Computed ionisation energy, electron affinity and band gap for films that contain fluorine

Below are 16 films that contain fluorine with their ionisation energy, electron affinity and band gap, calculated with PBE using VASP 6.6.1.

| crystal | crystal structure | film | ionisation energy (eV) | electron affinity (eV) | band gap (eV) |
|---|---|---|---|---|---|
| BaClF(100) | P4/nmm | 4.4 Å | 7.4 | 1.79 | 5.616 |
| SnF2(001) | P4_12_12 | 6.3 Å | 5.5 | 2.68 | 2.796 |
| Ca2ClF3(11-20) | R3m | 7.8 Å | 6.6 | 1.52 | 5.123 |
| CdF2(111) | fluorite | 19.0 Å | 8.3 | 5.30 | 2.955 |
| BaF2(111) | fluorite | 10.9 Å | 7.3 | 1.18 | 6.067 |
| Mg2HF3(100) | – | 9 Å, H at the surface | 6.5 | 2.10 | 4.427 |
| RbAlF4(100) | P4/mbm | 5.2 Å | 7.4 | 1.66 | 5.770 |
| Na3HF2(001) | C2/m | 12.7 Å | 4.6 | 0.76 | 3.881 |
| Cs2PdI2F4(100) | C2/m | 17.7 Å | 5.7 | 4.59 | 1.097 |
| HfAlN2F(11-20) | P-6m2 | 6.6 Å | 4.5 | 4.24 | 0.222 |
| NaBiF4(11-20) | R-3m | 6.2 Å | 6.5 | 2.68 | 3.786 |
| SrF2(111) | fluorite | 10.1 Å | 7.7 | 1.39 | 6.267 |
| PbF2(010) | Pnma | 7.8 Å | 6.7 | 2.33 | 4.392 |
| CaHF(110) | half-Heusler | 11.6 Å | 4.9 | 0.97 | 3.917 |
| KYF4(11-20) | R-3m | 4.0 Å | 7.8 | 1.30 | 6.545 |
| BaSrF4(100) | Pmn2_1 | 4.0 Å | 7.8 | 1.41 | 6.387 |

The largest electron affinity belongs to CdF2(111) (5.30 eV), the smallest electron affinity to Na3HF2(001) (0.76 eV). The electron affinity mostly goes down as the band gap goes up. Compare RbAlF4(100) and Na3HF2(001). The band gap is 5.770 eV for RbAlF4(100) and 3.881 eV for Na3HF2(001), so RbAlF4(100) has the larger band gap. Still, its electron affinity of 1.66 eV is larger than the 0.76 eV of Na3HF2(001). BaClF(100) and CaHF(110) break the pattern too. With 5.616 eV, BaClF(100) has the larger band gap of the two, while CaHF(110) has 3.917 eV. Even so, BaClF(100) has the larger electron affinity: 1.79 eV, compared with 0.97 eV for CaHF(110). Crystals that contain hydrogen (3 of them) average 1.28 eV in electron affinity, against 2.47 eV for the remainder.